Each row of the table is one of 6 point defects in crystals that contain oxygen, and the columns give the gap between filled and empty levels and maximum atomic spin moment. These numbers were not measured but calculated, with r2SCAN+SOC in VASP 6.6.1. These calculations did not relax the structures themselves. The structures had already been relaxed with HSE06.

```
crystal  crystal structure                     defect  gap between filled and empty levels (eV)  max. spin moment of an atom (μB)
MgO              rock salt                   12.5% Nb                                     0.565                             2.099
HfO2              P4_2/nmc                      25% W                                     1.739                             1.554
ZrO2                P2_1/c                     25% Ru                                     0.177                             1.512
In2O3                 R-3c                     25% Au                                     0.391                             0.869
MgSiO3                C2/c  B-doped, cell of 40 atoms                                     1.079                             0.673
Al4CO4              Cmc2_1                   12.5% Pb                                     0.971                             0.282
```

Of all the crystals in the table, MgO with 12.5% Nb has the largest maximum atomic spin moment, at 2.099 μB, and Al4CO4 with 12.5% Pb has the smallest maximum atomic spin moment, at 0.282 μB. It is natural to ask whether the gap between filled and empty levels and the maximum atomic spin moment are linked. For the crystals in this table, there is no clear sign that they are.